This table holds 11 point defects in crystals that contain lithium. For each one it gives the maximum gap near the Fermi level and maximum atomic spin moment, as calculated with PBEsol in SIESTA 5.4.2.

| crystal | crystal structure | defect | max. gap near the Fermi level (eV) | max. spin moment of an atom (μB) |
|---|---|---|---|---|
| Li3BN2 | I4_1/amd | B vacancy, cell of 23 atoms | 1.315 | 0.444 |
| Li5BrCl4 | Immm | Cl interstitial, cell of 31 atoms | 4.236 | 0.388 |
| LiTaO3 | R3c | Li vacancy, cell of 39 atoms | 3.406 | 0.115 |
| Li7VAs4 | C2/c | Te-doped, cell of 24 atoms | 0.661 | 1.130 |
| Li2BeSiO4 | C222_1 | 12.5% F | 2.694 | 0.472 |
| LiH2N | I-4 | H vacancy (site 1 of 2), cell of 63 atoms | 2.270 | 0.750 |
| LiNbO3 | R-3 | Li vacancy, cell of 39 atoms | 3.824 | 0.071 |
| Li3CrO4 | Pmn2_1 | Li-on-Cr antisite, cell of 32 atoms | 0.466 | 0.647 |
| LiAlW2O8 | P2 | Al interstitial, cell of 25 atoms | 1.739 | 0.214 |
| LiAlO2 | P3m1 | Pb-doped, cell of 36 atoms | 3.268 | 0.200 |
| Li4Cd2SiGeO8 | Pm | Li vacancy (site 1 of 2), cell of 31 atoms | 2.609 | 0.205 |

As a rule, the maximum gap near the Fermi level is smaller where the maximum atomic spin moment is larger. The rule does not always hold. Among the departures from this tendency is the Cl interstitial in Li5BrCl4. Its maximum atomic spin moment of 0.388 μB exceeds the 0.200 μB of Pb-doped LiAlO2, whereas its maximum gap near the Fermi level (4.236 eV) is larger than the 3.268 eV found for Pb-doped LiAlO2. The maximum gap near the Fermi level is largest for the Cl interstitial in Li5BrCl4 (4.236 eV) and smallest for the Li-on-Cr antisite in Li3CrO4 (0.466 eV).